### Calculated volume per atom, formation energy and elastic constant C13 for crystals that contain sulfur

We calculated volume per atom, formation energy and elastic constant C13 for 9 crystals that contain sulfur with WC, using SIESTA 5.4.2, and put the results in the table below.

```json
[
  {"crystal": "Hg2SeS", "structure": "R-3m", "volume per atom (Å³)": 21.62, "formation energy (eV/atom)": -0.2711, "C13 (GPa)": 74.5},
  {"crystal": "Sn3Te2S", "structure": "P-3m1", "volume per atom (Å³)": 28.98, "formation energy (eV/atom)": -0.3837, "C13 (GPa)": 40.3},
  {"crystal": "Cd2PbSe2S", "structure": "P-3m1", "volume per atom (Å³)": 23.65, "formation energy (eV/atom)": -0.5703, "C13 (GPa)": 54.5},
  {"crystal": "ZnSnS2", "structure": "R-3m", "volume per atom (Å³)": 19.80, "formation energy (eV/atom)": -0.6246, "C13 (GPa)": 64.7},
  {"crystal": "In2S3", "structure": "R-3c", "volume per atom (Å³)": 22.42, "formation energy (eV/atom)": -0.6370, "C13 (GPa)": 52.4},
  {"crystal": "ZnCu2SiS4", "structure": "I-4", "volume per atom (Å³)": 17.70, "formation energy (eV/atom)": -0.6634, "C13 (GPa)": 81.2},
  {"crystal": "ZnPbS2", "structure": "R-3m", "volume per atom (Å³)": 20.52, "formation energy (eV/atom)": -0.6646, "C13 (GPa)": 65.5},
  {"crystal": "BaCa2PbS", "structure": "P4/mmm", "volume per atom (Å³)": 33.76, "formation energy (eV/atom)": -1.1498, "C13 (GPa)": 7.5},
  {"crystal": "Mg3SO2", "structure": "P-3m1", "volume per atom (Å³)": 12.12, "formation energy (eV/atom)": -2.2023, "C13 (GPa)": 53.4}
]
```

Crystals with a higher elastic constant C13 mostly have a smaller volume per atom. It doesn't hold for Hg2SeS compared with Mg3SO2. Its elastic constant C13 is higher (74.5 GPa against 53.4 GPa), yet its volume per atom, at 21.62 Å³, is larger than that of Mg3SO2, at 12.12 Å³. Averaged over the 3 crystals that contain zinc, elastic constant C13 comes to 70.5 GPa. For all the others it's 47.1 GPa.